Band gaps of crystals that contain nitrogen

For 10 crystals that contain nitrogen I calculated the band gaps with PBEsol in PySCF 2.15.1. The results are in the table that follows. Before these calculations, all structures had been relaxed with PBE. Mean atomic masses are taken from the formulas, not from the calculations.

```
crystal           mean atomic mass (u)  band gap (eV)
AlBN2 (P3m1)                      16.5           4.09
AlB3N4 (P-43m)                    14.4           3.44
GaAl3N4 (P-43m)                   25.8           3.31
Si3N4 (Fd-3m)                     20.0           3.17
Sc2InN3 (I4/mmm)                  41.1           0.49
ScN (P6_3/mmc)                    29.5           0.36
Fe2Rh2N (P4/mmm)                  66.3           0.00
NbN (NiAs type)                   53.5           0.00
Mn3GaN (Pm-3m)                    49.7           0.00
NbN (P6_3/mmc)                    53.5           0.00
```

Averaged over the 3 crystals that contain aluminium, the band gap is 3.61 eV, against 0.57 eV for the rest. I see a tendency for the mean atomic mass to run against the band gap: where the band gap is larger, the mean atomic mass is mostly lower. I find that AlBN2 and AlB3N4 break the tendency. AlBN2 has the larger band gap (4.09 eV to 3.44 eV), while its mean atomic mass, 16.5 u, is higher than that of AlB3N4, 14.4 u.